# Elastic constant C33, formation energy, density of states near the Fermi level and volume per atom in crystals that contain silicon

Calculations with PBEsol in GPAW provide the elastic constant C33, formation energy, density of states near the Fermi level and volume per atom of the 10 crystals that contain silicon compiled below.

\begin{tabular}{lrrrrr}
\hline
crystal & structure & C33 (GPa) & formation energy (eV/atom) & DOS within 0.2 eV of the Fermi level (states/eV per atom) & volume per atom (Å³) \\
\hline
NbSiC2 & P6\_3mc & 392.8 & 0.14 & 0.42 & 12.159 \\
Si3Sn & P3m1 & 171.1 & 0.13 & 0.10 & 23.283 \\
CoWSi2Ge2 & P4/mmm & 351.1 & -0.13 & 0.31 & 13.429 \\
TaBeSi & P6\_3/mmc & 316.4 & -0.32 & 0.32 & 12.668 \\
WMoSi2Ge2 & P4/mmm & 451.2 & -0.32 & 0.14 & 14.113 \\
MoSiGe & I4mm & 425.2 & -0.40 & 0.13 & 14.069 \\
WSi2 & I4/mmm & 560.0 & -0.44 & 0.09 & 13.412 \\
Ti3Ta3SiGe2 & P-62m & 262.2 & -0.58 & 0.80 & 15.800 \\
Ti3Nb3SiGe2 & P-62m & 253.8 & -0.66 & 0.78 & 15.886 \\
ZrHfSiGe & P4/mmm & 299.1 & -0.70 & 0.25 & 19.240 \\
\hline
\end{tabular}

- For the majority of entries, a higher elastic constant C33 is accompanied by a smaller volume per atom.
- WMoSi2Ge2 and TaBeSi run counter to this trend. The elastic constant C33 is 451.2 GPa for WMoSi2Ge2 and 316.4 GPa for TaBeSi, whereas the volume per atom is 14.113 Å³ and 12.668 Å³, so that the volume per atom of WMoSi2Ge2 is larger despite its higher elastic constant C33.
- Among the entries, the highest elastic constant C33 belongs to WSi2, at 560.0 GPa, and the lowest to Si3Sn, at 171.1 GPa.